The table lists the maximum atomic spin moment and work function of 8 films that contain manganese. We calculate all values with LDA in VASP 6.6.1. For the geometry, we rely on a prior relaxation with PBE.

| crystal | crystal structure | film | max. spin moment of an atom (μB) | work function (eV) |
|---|---|---|---|---|
| MnBi(11-20) | NiAs type | 8.6 Å | 3.56 | 4.445 |
| MnCuSb(100) | – | 8 Å, Mn at the surface | 3.54 | 4.550 |
| CsMn2P2(101) | I4/mmm | 11.1 Å | 2.82 | 3.978 |
| Mn2SiGe(100) | P2_1 | 9.2 Å | 2.68 | 4.565 |
| MnGeSn(100) | P4/nmm | 10.8 Å | 2.59 | 4.609 |
| Sr2MnO4(001) | – | 12 Å, Sr at the surface | 2.58 | 3.523 |
| MnGe(001) | P2_13 | 4.8 Å | 2.49 | 4.819 |
| CaMnSi(100) | P4/nmm | 5.9 Å | 2.07 | 3.363 |

In this table, the work function and the maximum atomic spin moment show no clear relation. The largest maximum atomic spin moment we find is that of MnBi(11-20), 3.56 μB, and the smallest maximum atomic spin moment is that of CaMnSi(100), 2.07 μB. The work function is almost the same for MnCuSb(100) (4.550 eV) and Mn2SiGe(100) (4.565 eV). Their maximum atomic spin moments, 3.54 μB and 2.68 μB, are clearly different.